## Crystals of four elements: bulk modulus and volume per atom

This table gives calculated values of the bulk modulus and volume per atom for 15 crystals of four elements. The calculations were carried out with SevenNet-l3i5 in SevenNet 0.13.0.

<table>
<tr><th>crystal</th><th>bulk modulus (GPa)</th><th>volume per atom (Å³)</th></tr>
<tr><td>Lu2ScAlO6 (R3)</td><td>169.9</td><td>11.9</td></tr>
<tr><td>CsLiTa2O6 (P4/mmm)</td><td>182.8</td><td>13.3</td></tr>
<tr><td>TiVSi2Ge2 (P2)</td><td>140.9</td><td>14.4</td></tr>
<tr><td>Al3GaCu4O8 (C2/m)</td><td>166.3</td><td>10.5</td></tr>
<tr><td>PdPtSiGe (Pm)</td><td>140.9</td><td>16.1</td></tr>
<tr><td>Al5GaWO12 (P1)</td><td>196.9</td><td>9.5</td></tr>
<tr><td>Ba6GaBiO2 (P4/mmm)</td><td>29.4</td><td>34.0</td></tr>
<tr><td>Nb2AlCo7Mo3 (R3m)</td><td>248.4</td><td>12.9</td></tr>
<tr><td>HfTi3TaN5 (R3m)</td><td>268.3</td><td>10.3</td></tr>
<tr><td>TiTaWSi6 (P2)</td><td>177.3</td><td>14.1</td></tr>
<tr><td>NiPd2PtSi4 (Pm)</td><td>151.1</td><td>14.5</td></tr>
<tr><td>Be2Si2AsP3 (Pm)</td><td>77.9</td><td>17.4</td></tr>
<tr><td>Ba3TaPb2O9 (P4/mmm)</td><td>106.3</td><td>16.2</td></tr>
<tr><td>AlInCu2O4 (P312)</td><td>150.4</td><td>12.1</td></tr>
<tr><td>Mg3Al2Si3N8 (Pm)</td><td>170.6</td><td>10.8</td></tr>
</table>

The bulk modulus ranges from 29.4 GPa for Ba6GaBiO2 to 268.3 GPa for HfTi3TaN5. As a rule, though not without exceptions, the crystals whose volume per atom is larger are those whose bulk modulus is lower. The comparison of CsLiTa2O6 with Al3GaCu4O8 runs against this pattern. Although CsLiTa2O6 has a larger volume per atom (13.3 Å³ versus 10.5 Å³), its bulk modulus of 182.8 GPa is higher than that of Al3GaCu4O8 (166.3 GPa). A similar volume per atom does not guarantee a similar bulk modulus. For Al3GaCu4O8 the two values are 10.5 Å³ and 166.3 GPa, and for HfTi3TaN5 they are 10.3 Å³ and 268.3 GPa.